A table of change in volume per atom and density of states near the Fermi level for point defects in crystals that contain germanium

All of the numbers in the following table come from calculations with PBEsol, run in the unnamed plane-wave code. They give the change in volume per atom and density of states near the Fermi level of 12 point defects in crystals that contain germanium.

```
crystal     crystal structure                      defect  change in volume (%)  DOS within 0.4 eV of the Fermi level (states/eV per atom)
BeCu2GeSe4              I-42m   P-doped, cell of 32 atoms                 -1.09                                                      0.254
V3Ge                    Pm-3n  Mn-doped, cell of 32 atoms                 -0.86                                                      1.202
TiWSi2Ge2                F222                       25% V                 -0.81                                                      0.416
Ge11Pb                   P3m1  Sb-doped, cell of 48 atoms                 -0.08                                                      0.150
Sc5Ge3               P6_3/mcm  Zr-doped, cell of 32 atoms                  0.05                                                      0.697
Fe2SiGe                 P-6m2  As-doped, cell of 36 atoms                  0.41                                                      0.816
Si5Ge5Pb2                P3m1  Bi-doped, cell of 36 atoms                  0.58                                                      0.174
Ti3WSi2Ge2                 Pm  As-doped, cell of 32 atoms                  0.62                                                      0.605
Ti8Si7Ge                 C2/m  As-doped, cell of 32 atoms                  1.51                                                      0.593
W3Si5Ge                  Fmm2  Zr-doped, cell of 27 atoms                  2.05                                                      0.215
CoNiSiGe               Pmn2_1                    12.5% Ga                  2.12                                                      0.330
Ti4Si3Ge                 Fmmm                    16.7% As                  2.69                                                      0.628
```

If we compare the density of states near the Fermi level with the change in volume per atom, no clear pattern appears in these data. Reading down the column, we find that the density of states near the Fermi level is highest for Mn-doped V3Ge, at 1.202 states/eV per atom, and lowest for Sb-doped Ge11Pb, at 0.150 states/eV per atom.